### Density, volume per atom and band gap across crystals of space group Pm-3n

This covers 6 crystals of space group Pm-3n. For each one the table gives density, volume per atom and band gap, calculated with PBEsol in the unnamed plane-wave code. The band gaps here are from PBEsol, which usually puts them below measured values.

| crystal | density (g/cm³) | volume per atom (Å³) | band gap (eV) |
|---|---|---|---|
| Ta | 16.52 | 18.2 | 0.0 |
| GaN | 4.98 | 14.0 | 1.6 |
| Ru | 12.21 | 13.8 | 0.0 |
| AlN | 2.68 | 12.7 | 2.5 |
| BN | 2.86 | 7.2 | 4.4 |
| C | 2.87 | 7.0 | 0.0 |

Look at BN 4.4 eV, AlN 2.5 eV, GaN 1.6 eV. One element goes down its group, and the band gap goes down every time. If you sort by band gap, the density mostly drops as you go. A larger band gap tends to mean a lower density. It doesn't hold for every pair. GaN has a band gap of 1.6 eV and C one of 0.0 eV. Still, the density of GaN (4.98 g/cm³) is higher than that of C (2.87 g/cm³). Group the crystals by whether they contain nitrogen. The 3 that do have a mean band gap of 2.8 eV. The others come to 0.0 eV.